### Results for point defects in crystals that contain selenium: density of states near the Fermi level and maximum atomic spin moment

The table lists the density of states near the Fermi level and maximum atomic spin moment of 10 point defects in crystals that contain selenium, calculated with PBE in CP2K. Structural relaxation was done separately, with PBE+D3(BJ), prior to these calculations.

```
crystal     crystal structure                             defect  DOS within 0.4 eV of the Fermi level (states/eV per atom)  max. spin moment of an atom (μB)
TaNbTe2Se2              P-6m2          V-doped, cell of 24 atoms                                                      0.679                              1.72
TaSe2                P6_3/mmc          V-doped, cell of 24 atoms                                                      0.580                              1.60
NbVSe4                  P-6m2         Mo-doped, cell of 24 atoms                                                      0.520                              1.13
TaMoSe2S2               P-6m2         Fe-doped, cell of 24 atoms                                                      0.511                              0.00
TaVSe4                  P-6m2       Ta vacancy, cell of 23 atoms                                                      0.488                              1.16
VWSeS3                   P3m1  S-on-W antisite, cell of 24 atoms                                                      0.447                              0.92
VWMo2Se8                P-6m2       Mo vacancy, cell of 35 atoms                                                      0.412                              1.11
TaSnSe4                 P-3m1  Cu interstitial, cell of 25 atoms                                                      0.377                              0.00
TiMoSeS3                 P3m1         Fe-doped, cell of 24 atoms                                                      0.289                              0.00
VWSe2S2                  P3m1  S-on-V antisite, cell of 24 atoms                                                      0.275                              0.00
```

- With a density of states near the Fermi level of 0.520 states/eV per atom for Mo-doped NbVSe4 and 0.511 states/eV per atom for Fe-doped TaMoSe2S2, the two are almost equal in density of states near the Fermi level. Their maximum atomic spin moment, at 1.13 μB and 0.00 μB, is not.
- The density of states near the Fermi level and the maximum atomic spin moment tend to rise together. Where the density of states near the Fermi level is higher, the maximum atomic spin moment is mostly larger.
- One exception is Fe-doped TaMoSe2S2 against the Mo vacancy in VWMo2Se8: Fe-doped TaMoSe2S2 has the higher density of states near the Fermi level (0.511 states/eV per atom against 0.412 states/eV per atom), yet its maximum atomic spin moment is smaller (0.00 μB against 1.11 μB).
- The 4 crystals that contain sulfur have a mean maximum atomic spin moment of 0.23 μB. The others average 1.12 μB.